### Table of lattice parameter c, mean nearest-neighbour distance and band gap for crystals of space group Cmme that contain selenium

For each of 6 crystals of space group Cmme that contain selenium the table gives lattice parameter c, mean nearest-neighbour distance and band gap from PBEsol calculations run in VASP. Band gaps calculated with PBEsol are usually smaller than measured ones.

| crystal | c (Å) | mean nearest-neighbour distance (Å) | band gap (eV) |
|---|---|---|---|
| SnBi2Se4 | 8.278 | 2.9054 | 0.00 |
| CdSnSe | 8.622 | 2.8722 | 0.00 |
| Li3InSe2 | 10.009 | 2.4814 | 0.00 |
| NaLi3Se2 | 9.702 | 2.4297 | 1.59 |
| Li3AgSe2 | 8.375 | 2.3991 | 1.11 |
| Li3AuSe2 | 9.505 | 2.3789 | 1.31 |

On the whole, the band gap is smaller for crystals whose mean nearest-neighbour distance is larger. An exception: NaLi3Se2 has a larger mean nearest-neighbour distance than Li3AgSe2 (2.4297 Å against 2.3991 Å), yet its band gap is larger (1.59 eV against 1.11 eV).